## Shear modulus and elastic constant C11 for a set of crystals that contain mercury

SevenNet-l3i5 calculations in SevenNet give the shear modulus and elastic constant C11 of the 10 crystals that contain mercury listed here. Not all of these crystals need be makeable, and calculations of this kind cannot tell. Some exist only on paper.

| crystal | structure | shear modulus (GPa) | C11 (GPa) |
|---|---|---|---|
| HgBiO2 | P6_3/mmc | 18 | 101.8 |
| Zr4CuHg | P4/mmm | 21 | 110.9 |
| CdHg2Te2Se | I-4m2 | 12 | 58.5 |
| Cd2HgSeS2 | P3m1 | 15 | 73.6 |
| ZnHgSe2 | P3m1 | 16 | 65.8 |
| MgHgO2 | P3m1 | 27 | 125.0 |
| Mn2Co4HgGe | R-3m | 38 | 288.2 |
| HgSiO3 | R32 | 20 | 217.1 |
| Hg2SeS | P3m1 | 12 | 62.0 |
| GaHgSbTe | R3m | 13 | 52.8 |

As a rule, where the elastic constant C11 is higher, the shear modulus is higher too. Compare Hg2SeS with GaHgSbTe: elastic constant C11 62.0 GPa against 52.8 GPa, shear modulus 12 GPa against 13 GPa. The elastic constant C11 of Hg2SeS is higher, and still its shear modulus is lower. The mean shear modulus is 14 GPa among the 4 crystals that contain selenium and 23 GPa among the rest.